## Single layers that contain sulfur, minimum direct gap and mean nearest-neighbour distance

Values for minimum direct gap and mean nearest-neighbour distance of 7 single layers that contain sulfur come from LDA calculations run in VASP.

```
crystal   minimum direct gap (eV)  mean nearest-neighbour distance (Å)
BiSbTe2S                    1.214                                2.898
InSbTe2S                    0.868                                2.813
PbS                         1.467                                2.663
W2Se3S                      1.711                                2.451
PtSeS                       1.604                                2.416
Ga3TeSeS                    1.720                                2.403
PtSnS4                      1.708                                2.401
```

A larger mean nearest-neighbour distance usually goes with a smaller minimum direct gap. BiSbTe2S breaks the pattern relative to InSbTe2S, with a larger mean nearest-neighbour distance (2.898 Å vs 2.813 Å) but a larger minimum direct gap (1.214 eV vs 0.868 eV). At 2.898 Å, the mean nearest-neighbour distance of BiSbTe2S is the largest here. The mean nearest-neighbour distance of PtSnS4, 2.401 Å, is the smallest.